**Table of lattice parameter a and Poisson's ratio for crystals of space group Pm-3m that contain nitrogen**

The table below gives the lattice parameter a and Poisson's ratio of 10 crystals of space group Pm-3m that contain nitrogen, calculated with PET-OMAD-S in UPET.

```
crystal	a (Å)	Poisson's ratio
Zr4PN3	4.760	0.2810
YIn3N4	4.717	0.2391
ZrIn3N4	4.654	0.2760
ScZr3N4	4.527	0.2316
Zr3TiN4	4.482	0.2629
HfNb3CN3	4.424	0.2625
Sc3TiN4	4.389	0.1863
YTi3N4	4.387	0.2246
LuTi3N4	4.329	0.2263
ScAl3N4	4.187	0.1873
```

The highest Poisson's ratio belongs to Zr4PN3 (0.2810), and the lowest Poisson's ratio to Sc3TiN4 (0.1863). There is a general tendency for the Poisson's ratio to be higher where the lattice parameter a is larger. An exception can be seen in YIn3N4, whose lattice parameter a (4.717 Å) is larger than that of Zr3TiN4 (4.482 Å), while its Poisson's ratio (0.2391) is lower than that of Zr3TiN4 (0.2629). Of the crystals in the table, 3 contain scandium. Their mean Poisson's ratio is 0.2017, while that of the others is 0.2532.